The table below lists the band gaps of 7 crystals of space group Cm that contain oxygen, calculated with PBE in VASP 6.6.1. The geometries were taken from an earlier relaxation with PBEsol. The mean atomic mass is determined by the formula of each crystal and is therefore independent of the calculations.

| crystal | band gap (eV) | mean atomic mass (u) |
|---|---|---|
| ZnGeO3 | 0.000 | 37 |
| LaScTaNbO8 | 2.981 | 49 |
| Y2HfSiO7 | 4.786 | 45 |
| ScGa3O6 | 2.851 | 35 |
| ZrHfGe2O8 | 3.615 | 45 |
| LaScTa2O8 | 3.439 | 56 |
| W3GeSn2O15 | 2.143 | 52 |

The data do not indicate a systematic dependence of the mean atomic mass on the band gap. Among the crystals in the table, Y2HfSiO7 has the largest band gap, at 4.786 eV, and ZnGeO3 has the smallest band gap, at 0.000 eV. Averaged over the 3 crystals that contain germanium, the band gap is 1.919 eV. The remaining crystals average 3.514 eV.

Calculations with PBE generally underestimate band gaps compared with measurement.